### Maximum atomic spin moment, volume per atom and formation energy of crystals that contain tellurium, as calculated

For 10 crystals that contain tellurium we calculated the maximum atomic spin moment, volume per atom and formation energy with PBE+U in VASP 6.6.1, and the table collects the results. Unlike the other columns, the mean atomic mass is fixed by the formula alone.

| crystal | mean atomic mass (u) | max. spin moment of an atom (μB) | volume per atom (Å³) | formation energy (eV/atom) |
|---|---|---|---|---|
| Li4NiTeO6 (C2) | 26 | 1.77 | 9.4 | −2.006 |
| Ni2Te2O9 (Fdd2) | 40 | 1.65 | 12.8 | −1.039 |
| MnPb2TeO6 (I4/mmm) | 69 | 4.56 | 13.7 | −1.647 |
| FeTeO3F (P2_1/c) | 42 | 4.33 | 13.9 | −1.858 |
| Ba2CrTeO6 (R-3m) | 55 | 2.96 | 15.1 | −2.470 |
| Mn2Te3O8 (C2/c) | 48 | 4.62 | 16.6 | −1.737 |
| K2NiTe2O6 (R-3m) | 44 | 1.80 | 17.1 | −1.638 |
| CsCoTe2O8 (C2/m) | 48 | 3.10 | 21.0 | −1.364 |
| La2EuTe4 (I-42d) | 134 | 6.74 | 33.2 | −1.884 |
| CsGdCdTe3 (Cmcm) | 131 | 6.88 | 39.7 | −1.305 |

If you scan the maximum atomic spin moment column, the top value belongs to CsGdCdTe3 with 6.88 μB and the bottom value to Ni2Te2O9 with 1.65 μB. In general, a higher mean atomic mass comes with a larger maximum atomic spin moment in this table, with some exceptions. One pair that breaks the pattern is Ba2CrTeO6 and FeTeO3F. The mean atomic mass of Ba2CrTeO6 is 55 u and that of FeTeO3F is 42 u, yet the maximum atomic spin moment of Ba2CrTeO6, 2.96 μB, is smaller than the 4.33 μB of FeTeO3F. The 3 crystals that contain nickel have a mean maximum atomic spin moment of 1.74 μB. For the rest, the mean is 4.74 μB.